For 16 crystals that contain arsenic, the net spin moments per atom were calculated with LDA using Quantum ESPRESSO. The results are collected in the following table. Prior to these calculations, all structures had been relaxed using PBEsol. The column for mean atomic mass requires no calculation of the kind described above. It is determined by the formula.

| crystal | mean atomic mass (u) | net moment per atom (μB) |
|---|---|---|
| Mn3Ni3AsP2 (P-6) | 53.1 | 0.73 |
| MnCoAs2P2 (P2/m) | 54.3 | 0.11 |
| Mn3As (Pm-3n) | 59.9 | 0.74 |
| AlFeAs2S6 (R3m) | 42.5 | 0.24 |
| VMnAs2Br2 (Pm) | 69.3 | 0.63 |
| BaCoPtAs2 (I-4m2) | 108.2 | 0.23 |
| CrAs (NiAs type) | 63.5 | 1.05 |
| LaCo2As2 (I4/mmm) | 81.3 | 0.33 |
| FeAs (Pnma) | 65.4 | 0.00 |
| MnCoAs2P2 (P2) | 54.3 | 0.06 |
| Mn3Pd3AsP2 (P-6) | 69.0 | 1.01 |
| MnCoAs4 (P2/m) | 68.9 | 0.11 |
| VNiAs2 (Pmn2_1) | 64.9 | 0.00 |
| Ca3VAs2C (P-6m2) | 47.6 | 0.29 |
| Fe3As (Pm-3n) | 60.6 | 1.67 |
| BaCo2As2 (I4/mmm) | 81.0 | 0.15 |

Mn3Pd3AsP2 and MnCoAs4 have nearly the same mean atomic mass (69.0 u and 68.9 u) but clearly different values of the net spin moment per atom (1.01 μB and 0.11 μB). The mean atomic mass and the net spin moment per atom do not appear to be related in any clear way here. Averaged over the 6 crystals that contain cobalt, the net spin moment per atom is 0.17 μB. For the others the average is 0.64 μB.